The table below lists the density of states near the Fermi level and Fermi velocity of 11 crystals that contain iron, calculated with LDA in VASP 6.6.1. The crystal structures had been relaxed with PBEsol before these calculations were carried out.

```
crystal	DOS within 0.2 eV of the Fermi level (states/eV per atom)	mean Fermi velocity (×10⁵ m/s)
TiFe2Sn (Heusler)	0.3	1.63
MnFeCoNi (P2/m)	1.5	2.17
FeB (Cmcm)	0.9	2.33
FeCo (R-3m)	1.9	2.44
VFe (CsCl type)	1.5	2.53
FeSe (NiAs type)	1.1	2.67
MnFe3 (Cmmm)	1.2	2.88
LiTiFePt (F-43m)	1.0	2.94
MnFe (R-3m)	1.7	3.12
AlFe2Si (Heusler)	0.8	3.22
BeFeCoSi (F-43m)	0.6	3.65
```

For this set of crystals, the density of states near the Fermi level neither rises nor falls consistently with the Fermi velocity. The mean density of states near the Fermi level is 1.5 states/eV per atom among the 3 crystals that contain manganese and 1.0 states/eV per atom among the remainder.